Here we have 11 point defects in crystals that contain titanium. For each one the table gives the maximum shift of a host atom, defect formation energy and outward shift of the neighbours. These are calculated values, from SevenNet-l3i5+D3(BJ) runs in SevenNet 0.13.0.

| crystal | crystal structure | defect | max. shift of a host atom (Å) | defect formation energy (eV) | mean outward shift of neighbours (Å) |
|---|---|---|---|---|---|
| Zr2HfTiO8 | I-4 | Hf-on-Zr antisite (8-fold site), cell of 24 atoms | 0.03 | -0.6 | -0.02 |
| ZrHf2TiO8 | P-42m | Zr-on-Hf antisite, cell of 24 atoms | 0.03 | 0.6 | 0.02 |
| TiPtGe | I-4m2 | Ti-on-Ge antisite, +0.8% biaxial strain in the (001) plane, cell of 24 atoms | 0.03 | 2.0 | 0.00 |
| TiSnS4 | P-3m1 | S-on-Sn antisite, −1.2% biaxial strain in the (0001) plane, cell of 24 atoms | 0.13 | 3.1 | -0.13 |
| TiSnSe4 | P3m1 | Se-on-Ti antisite, cell of 24 atoms | 0.10 | 3.7 | 0.05 |
| ZrTiPb2O6 | Cm | Pb vacancy (site 1 of 2), cell of 29 atoms | 0.44 | 4.0 | 0.31 |
| ZrHfTi2O8 | Cm | O vacancy (site 1 of 8), cell of 35 atoms | 0.25 | 4.9 | 0.22 |
| La2Ti2SiO9 | C2/m | O vacancy (site 7 of 7), cell of 27 atoms | 0.18 | 5.8 | 0.15 |
| TiO2 | Pbcn | Ti vacancy, cell of 23 atoms | 0.29 | 5.9 | 0.09 |
| SrTiO3 | cubic perovskite | Ti vacancy, cell of 39 atoms | 0.14 | 14.8 | 0.07 |
| MgTiO3 | R-3 | Ti vacancy, cell of 39 atoms | 0.34 | 15.0 | 0.22 |

A rough rule holds in this set. A larger maximum shift of a host atom tends to come with a higher defect formation energy. Treat it as a tendency only. The trend does not hold for every pair. Compare the Pb vacancy in ZrTiPb2O6 with the Ti vacancy in SrTiO3. The maximum shift of a host atom of the Pb vacancy in ZrTiPb2O6 is 0.44 Å, that of the Ti vacancy in SrTiO3 is 0.14 Å. But the defect formation energy of the Pb vacancy in ZrTiPb2O6 is lower, at 4.0 eV against 14.8 eV. Which crystal has the highest defect formation energy? It is the Ti vacancy in MgTiO3, at 15.0 eV. The lowest belongs to the Hf-on-Zr antisite in Zr2HfTiO8, at -0.6 eV. The defect energies refer to exchange of atoms with the pure elements. The defects themselves are neutral.